### Transverse speed of sound, elastic constant C44, elastic constant C12 and shear modulus of crystals of space group Fm-3m

For 12 crystals of space group Fm-3m, the transverse speed of sound, elastic constant C44, elastic constant C12 and shear modulus shown below come from calculations with SevenNet-l3i5, run in SevenNet 0.13.0.

```
crystal    transverse speed of sound (km/s)  C44 (GPa)  C12 (GPa)  shear modulus (GPa)
La2TiZnO6                             2.873         51        130                53.66
MnFePt6                               2.271        117        201                91.00
Sc6In2O                               2.677         39         54                33.69
HfTiBr6                               2.069         10         12                17.30
Sr2GePbO6                             3.148         59         74                66.97
Sr2HfPbO6                             3.014         59         79                66.50
RbKMg2F6                              3.462         44         39                41.68
Cs2TaCl6                              0.895          4          8                 2.89
Ba2VInO6                              3.286         75         97                68.89
TaRuPb2O6                             2.657         52        104                70.33
HfZnF6                                2.590         17         45                29.88
CaLaRu2O6                             2.689         36        123                46.05
```

Where the shear modulus is higher, the elastic constant C12 is mostly higher too. The tendency has exceptions, among them Sr2GePbO6 and CaLaRu2O6. Although the shear modulus of Sr2GePbO6 is higher, at 66.97 GPa against 46.05 GPa, its elastic constant C12 is lower: 74 GPa against 123 GPa. Ba2VInO6 and La2TiZnO6 break the pattern too: Ba2VInO6 has the higher shear modulus of the two (68.89 GPa against 53.66 GPa), yet its elastic constant C12 of 97 GPa is lower than the 130 GPa of La2TiZnO6. MnFePt6 tops the list for elastic constant C12 with 201 GPa, while Cs2TaCl6 comes last with 8 GPa.